For 8 cobalt-doped crystals that contain oxygen, I ran PBE calculations in VASP and collected the change in volume per atom, gap between filled and empty levels and distance to the site's neighbours in the table below.

| crystal | crystal structure | defect | change in volume (%) | gap between filled and empty levels (eV) | mean distance to neighbours (Å) |
|---|---|---|---|---|---|
| Na3CuO2 | R-3c | Co-doped, cell of 24 atoms | 0.889 | 0.8 | 1.756 |
| Cu2O | Pn-3m | Co-doped, cell of 24 atoms | -0.149 | 0.2 | 1.839 |
| ZnAl2O4 | spinel | Co-doped, cell of 28 atoms | -0.125 | 1.4 | 1.951 |
| BiFeO3 | R3c | Co-doped, cell of 30 atoms | -0.738 | 0.0 | 2.058 |
| InFeO3 | R32 | Co-doped, cell of 40 atoms | -0.319 | 0.1 | 2.065 |
| Li2ZrMoO6 | R3 | Co-doped, cell of 40 atoms | -0.093 | 0.3 | 2.068 |
| BaHfFe2O6 | R3 | Co-doped, cell of 30 atoms | -0.524 | 0.0 | 2.102 |
| MgCO3 | R-3c | Co-doped, cell of 40 atoms | -0.070 | 0.8 | 2.132 |

Of these crystals, 3 contain iron. Their mean gap between filled and empty levels is 0.0 eV, while the others have a mean of 0.7 eV. There is a tendency for the change in volume per atom to be larger where the gap between filled and empty levels is larger. An exception to this is Co-doped ZnAl2O4 compared with Co-doped Na3CuO2. Its gap between filled and empty levels is larger (1.4 eV against 0.8 eV), and still its change in volume per atom (-0.125 %) is smaller than that of Co-doped Na3CuO2 (0.889 %).